## Data on crystals that contain calcium: bulk modulus and transverse speed of sound

The bulk modulus and transverse speed of sound of the 11 crystals that contain calcium in the following table are calculated values, obtained with SevenNet-l3i5 as implemented in SevenNet 0.13.0.

```
crystal              bulk modulus (GPa)  transverse speed of sound (km/s)
Ca2TiMnO6 (Fm-3m)                169.79                             4.681
BaCaZr2O6 (Pmm2)                 125.02                             3.419
Ca2SnTeO6 (C2/m)                 133.93                             3.260
SrCaNb2O6 (Imm2)                 164.16                             3.195
CaAl2 (cubic Laves)               57.88                             3.187
Ba2CaTa3O9 (P-3m1)               182.48                             2.857
CaHf2SnO6 (Amm2)                 110.71                             2.662
Ca2ZnCdSe4 (P4/mmm)               54.40                             2.334
SrCaWMoO8 (I-4)                   65.61                             2.313
Na3CaLuSe4 (P-43m)                31.02                             1.764
CaCuSe2 (P4/mmm)                  48.39                             1.699
```

The transverse speed of sound is highest for Ca2TiMnO6, at 4.681 km/s, and lowest for CaCuSe2, at 1.699 km/s. There is a general tendency for the transverse speed of sound to be higher in crystals whose bulk modulus is higher.

The tendency does not hold for every pair. Ba2CaTa3O9 has the higher bulk modulus (182.48 GPa against 125.02 GPa for BaCaZr2O6), yet its transverse speed of sound of 2.857 km/s is lower than that of BaCaZr2O6, at 3.419 km/s. A further exception concerns CaHf2SnO6 and CaAl2: CaHf2SnO6 has the higher bulk modulus of the two, 110.71 GPa against 57.88 GPa, yet its transverse speed of sound is lower than that of CaAl2, with 2.662 km/s compared with 3.187 km/s.